### Band gaps of crystals with the wurtzite structure that contain oxygen

I ran PBE calculations in the unnamed plane-wave code for 6 crystals with the wurtzite structure that contain oxygen, and the table gives the resulting band gaps. The mean atomic mass did not need a calculation and simply followed from the chemical formula.

```
crystal  mean atomic mass (u)  band gap (eV)
PbO                       112            2.0
SnO                        67            1.5
SrO                        52            2.2
FeO                        36            0.0
MnO                        35            0.0
AlO                        21            0.0
```

There was a general tendency for a higher mean atomic mass to go with a larger band gap. One exception was PbO: its mean atomic mass was higher than that of SrO (112 u against 52 u), yet its band gap was smaller (2.0 eV against 2.2 eV).